We calculated the distance to the site's neighbours and change in volume per atom of 15 point defects in crystals that contain oxygen with MACE-MPA-0, using MACE 0.3.16, and list them in the following table.

```
crystal    crystal structure                      defect  mean distance to neighbours (Å)  change in volume (%)
Ba2TiNbO6             P4/mmm                    16.7% Cl                            3.000                  25.2
SnO2                  rutile                    6.25% As                            2.504                   7.3
LiTaO3                   R3c   P-doped, cell of 40 atoms                            2.396                   4.5
KLaTi2O6                Pmm2   P-doped, cell of 40 atoms                            2.278                   4.2
MgCdSn2O6                 R3  In-doped, cell of 40 atoms                            2.201                   0.8
HfO2                  Pca2_1   N-doped, cell of 24 atoms                            2.097                   0.6
GaBO3                   R-3c  Sn-doped, cell of 40 atoms                            2.097                   2.0
TaNbO5                Pmc2_1  Hf-doped, cell of 28 atoms                            2.022                   0.0
MgZn2CdO4               P3m1  Ni-doped, cell of 32 atoms                            2.013                  −0.3
Al3GaO6                   R3  Ti-doped, cell of 40 atoms                            2.002                   0.4
MgZn2O3                 P3m1                     5.56% N                            1.987                   0.4
SiGeO4               P-42_1m   B-doped, cell of 24 atoms                            1.968                  −0.2
PbSbClO2                Cmcm  Ga-doped, cell of 30 atoms                            1.933                  −0.9
BaSrRu2O6               Imm2                     8.33% N                            1.837                   0.0
ZnSiO3                  Imm2                     5.56% N                            1.787                   1.0
```

A larger distance to the site's neighbours mostly goes with a larger change in volume per atom, though not in every case. Compared with ZnSiO3 with 5.56% N, Ni-doped MgZn2CdO4 has a larger distance to the site's neighbours (2.013 Å versus 1.787 Å) and yet a smaller change in volume per atom (−0.3 % versus 1.0 %). The distance to the site's neighbours is largest for Ba2TiNbO6 with 16.7% Cl, at 3.000 Å, and smallest for ZnSiO3 with 5.56% N, at 1.787 Å.